## Crystals of space group P-43m that contain carbon: volume per atom and density

For 6 crystals of space group P-43m that contain carbon I calculated the volume per atom and density with PBE, using the unnamed plane-wave code, and collected the results below. No calculation is behind the mean atomic mass. It is read off the formula.

| crystal | volume per atom (Å³) | mean atomic mass (u) | density (g/cm³) |
|---|---|---|---|
| Si7C | 17.52 | 26.08 | 2.47 |
| Si3GeC4 | 10.91 | 25.62 | 3.90 |
| Sc4Nb3C | 19.70 | 58.82 | 4.96 |
| ScSi3C4 | 11.74 | 22.16 | 3.13 |
| B4C3 | 8.17 | 11.32 | 2.30 |
| Si5C3 | 12.70 | 22.06 | 2.88 |

- The volume per atom runs from 8.17 Å³ for B4C3 up to 19.70 Å³ for Sc4Nb3C.
- Mean atomic mass and volume per atom tend to move together here. The crystals with a higher mean atomic mass mostly show a larger volume per atom.
- Compare Si3GeC4 and Si5C3: Si3GeC4 has a mean atomic mass of 25.62 u and Si5C3 one of 22.06 u, so Si3GeC4 has the higher mean atomic mass. Its volume per atom is smaller, though: 10.91 Å³ for Si3GeC4, 12.70 Å³ for Si5C3.
- Look at Si7C and Si3GeC4: mean atomic mass of 26.08 u and 25.62 u, nearly equal, volume per atom of 17.52 Å³ and 10.91 Å³, clearly not.